Films with (110) faces: surface energy, electron affinity and band gap

This table contains calculated values of the surface energy, electron affinity and band gap for 10 films with (110) faces. The calculations were made with PBEsol in Quantum ESPRESSO.

| crystal | crystal structure | film | surface energy (J/m²) | electron affinity (eV) | band gap (eV) |
|---|---|---|---|---|---|
| ZrSiO4(110) | I4_1/amd | 4.7 Å | 1.28 | 3.8 | 4.0 |
| GeO2(110) | C222_1 | 13.2 Å | 1.27 | 6.3 | 0.7 |
| Y2Sc2InN5(110) | I4mm | 4.7 Å | 1.01 | 2.6 | 0.6 |
| Ba2CaMoO6(110) | Fm-3m | 8.9 Å | 0.97 | 3.3 | 1.9 |
| AgGaS2(110) | I-42d | 16.0 Å | 0.43 | 4.5 | 1.4 |
| CaC2(110) | I4/mmm | 16.2 Å | 0.43 | 3.8 | 1.1 |
| ZnCdTe2(110) | I-42d | 4.5 Å | 0.26 | 3.2 | 2.2 |
| RbBr(110) | CsCl type | 8.6 Å | 0.17 | 1.6 | 3.6 |
| Rb3I2Br(110) | P4/mmm | 12.1 Å | 0.14 | 1.7 | 3.3 |
| RbNaF2(110) | P4/mmm | 7.9 Å | 0.06 | 1.0 | 4.5 |

The surface energy mostly increases along with the electron affinity. An exception is AgGaS2(110): its electron affinity is larger than that of Y2Sc2InN5(110) (4.5 eV against 2.6 eV), yet its surface energy is lower (0.43 J/m² against 1.01 J/m²). The largest electron affinity in the table is found for GeO2(110) (6.3 eV), the smallest for RbNaF2(110) (1.0 eV). The mean electron affinity is 1.4 eV for the 3 crystals that contain rubidium and 3.9 eV for all others in the table.